### Comparing minimum optical phonon frequency, mean nearest-neighbour distance and maximum zone-centre phonon frequency without LO shift across crystals of space group R-3

This table covers 14 crystals of space group R-3. For each one it gives the minimum optical phonon frequency, mean nearest-neighbour distance and maximum zone-centre phonon frequency without LO shift. We calculated these with SevenNet-l3i5, using SevenNet 0.13.0.

| crystal | min. optical phonon at Γ (cm⁻¹) | mean nearest-neighbour distance (Å) | max. phonon at Γ, no LO shift (cm⁻¹) |
|---|---|---|---|
| TaNbH2O6 | −1477.4 | 1.56 | 1301.6 |
| ZrMoH2O6 | −1531.7 | 1.57 | 1322.4 |
| ZnGeH6 | 106.8 | 1.68 | 1560.9 |
| ZnIn2SiO6 | 110.7 | 1.91 | 695.8 |
| Li2NbVO6 | −237.1 | 1.93 | 813.4 |
| Li8GeO6 | 191.3 | 1.94 | 615.7 |
| Y2CdSiO6 | 119.5 | 1.96 | 692.4 |
| La2MgSiO6 | 29.6 | 1.97 | 736.6 |
| Lu4Ti3O12 | 56.8 | 2.01 | 743.3 |
| MgRuO3 | 155.9 | 2.02 | 598.8 |
| ZnSnO3 | 102.6 | 2.06 | 588.2 |
| MnSnO3 | 118.7 | 2.09 | 575.1 |
| La2MgHfO6 | −40.6 | 2.14 | 683.6 |
| Ni5AuSn6 | 52.5 | 2.58 | 238.3 |

- In the table, the mean nearest-neighbour distance ranges from 1.56 Å for TaNbH2O6 to 2.58 Å for Ni5AuSn6. So Ni5AuSn6 has the largest mean nearest-neighbour distance and TaNbH2O6 the smallest mean nearest-neighbour distance.
- In most cases, a higher maximum zone-centre phonon frequency without LO shift goes with a smaller mean nearest-neighbour distance. There may be exceptions.
- The trend does not hold for Lu4Ti3O12 and Li8GeO6. Lu4Ti3O12 has a maximum zone-centre phonon frequency without LO shift of 743.3 cm⁻¹ and Li8GeO6 one of 615.7 cm⁻¹. Still, the mean nearest-neighbour distance of Lu4Ti3O12 is larger: 2.01 Å against 1.94 Å.

Any negative frequency in the table is really an imaginary one. It means that this form of the structure is not stable.